Listed below are the distance to the site's neighbours and change in volume per atom of 18 point defects in crystals that contain gallium, as calculated in MACE with MACE-MPA-0.

| crystal | crystal structure | defect | mean distance to neighbours (Å) | change in volume (%) |
|---|---|---|---|---|
| GaB4P2N3 | R3m | Al-doped, cell of 40 atoms | 1.85 | -0.281 |
| AlGaPN | R3m | 7.69% Mg | 2.02 | -0.376 |
| AlGa2N3 | Cm | 25% Mg | 2.06 | 1.444 |
| GaN | wurtzite | Mn-doped, +4.5% biaxial strain in the (0001) plane, cell of 36 atoms | 2.07 | 0.044 |
| AlGa2InO6 | Cm | Cd-doped, cell of 30 atoms | 2.14 | 3.549 |
| Ti6AlGaC2 | P4/mmm | 16.7% Mg | 2.16 | 2.271 |
| GaAlN2 | P3m1 | 5.56% Si | 2.25 | 4.099 |
| Ga2CS | P3m1 | 12.5% Cd, +2% biaxial strain in the (0001) plane | 2.29 | 2.153 |
| AlGa2PN2 | Cm | 25% Hg | 2.32 | 4.707 |
| GaAs | wurtzite | Fe-doped, cell of 36 atoms | 2.41 | -0.618 |
| Al2Ga3As5 | Imm2 | Zn-doped, cell of 30 atoms | 2.48 | 0.601 |
| Ga4GeS8 | C2/m | As-doped, cell of 39 atoms | 2.49 | 2.863 |
| SrGa2As2 | P2/m | 12.5% Zn | 2.52 | 0.436 |
| Ga2AsP | R3m | 25% Te | 2.65 | 3.216 |
| Ga2TeSe2 | I4_1md | Sn-doped, cell of 40 atoms | 2.68 | 0.699 |
| GaInSb2 | P3m1 | 25% Sn | 2.79 | 0.114 |
| GaInSbAs | R3m | 12.5% Te | 2.87 | 1.689 |
| Ti2GaC | P6_3/mmc | 12.5% Pb | 3.00 | 1.939 |

For the crystals considered here, the change in volume per atom and the distance to the site's neighbours vary largely independently of each other.